The band gaps listed here for 15 crystals of space group P1 are calculated values (PBEsol, Quantum ESPRESSO). The mean atomic mass is taken from the formula, not computed.

```json
[
  {"crystal": "Al3Ga5N8", "band gap (eV)": 2.666, "mean atomic mass (u)": 33.85},
  {"crystal": "HfSi2Ge2Sn3O16", "band gap (eV)": 2.989, "mean atomic mass (u)": 41.33},
  {"crystal": "TiO2", "band gap (eV)": 3.622, "mean atomic mass (u)": 26.62},
  {"crystal": "Na2ZnSnO4", "band gap (eV)": 1.408, "mean atomic mass (u)": 36.76},
  {"crystal": "MgZn2SnO4", "band gap (eV)": 1.146, "mean atomic mass (u)": 42.22},
  {"crystal": "ZnHg4Te5", "band gap (eV)": 0.000, "mean atomic mass (u)": 150.57},
  {"crystal": "Ge2Sb2Te5", "band gap (eV)": 0.000, "mean atomic mass (u)": 114.09},
  {"crystal": "Pd4TeSe3S4", "band gap (eV)": 0.000, "mean atomic mass (u)": 76.54},
  {"crystal": "ZnHg5Te6", "band gap (eV)": 0.359, "mean atomic mass (u)": 152.83},
  {"crystal": "HfTiW2O8", "band gap (eV)": 0.000, "mean atomic mass (u)": 60.17},
  {"crystal": "Si3Ge5SnPb", "band gap (eV)": 0.171, "mean atomic mass (u)": 77.33},
  {"crystal": "Ga6Sb2As3P", "band gap (eV)": 0.199, "mean atomic mass (u)": 76.47},
  {"crystal": "GeO2", "band gap (eV)": 3.644, "mean atomic mass (u)": 34.88},
  {"crystal": "Ga2Ag2SeS3", "band gap (eV)": 0.000, "mean atomic mass (u)": 66.29},
  {"crystal": "Ru3OsGeSn3", "band gap (eV)": 0.000, "mean atomic mass (u)": 115.27}
]
```

The 6 crystals that contain oxygen have a mean band gap of 2.135 eV, the others one of 0.377 eV. In this table, a higher mean atomic mass usually comes with a smaller band gap. An exception: ZnHg5Te6 has a higher mean atomic mass than HfTiW2O8 (152.83 u against 60.17 u), yet its band gap is larger (0.359 eV against 0.000 eV). A further exception is Si3Ge5SnPb compared with Ga2Ag2SeS3. The mean atomic mass of Si3Ge5SnPb (77.33 u) is higher than that of Ga2Ag2SeS3 (66.29 u), but its band gap (0.171 eV) is larger than that of Ga2Ag2SeS3 (0.000 eV). Band gaps calculated with PBEsol are usually smaller than measured ones.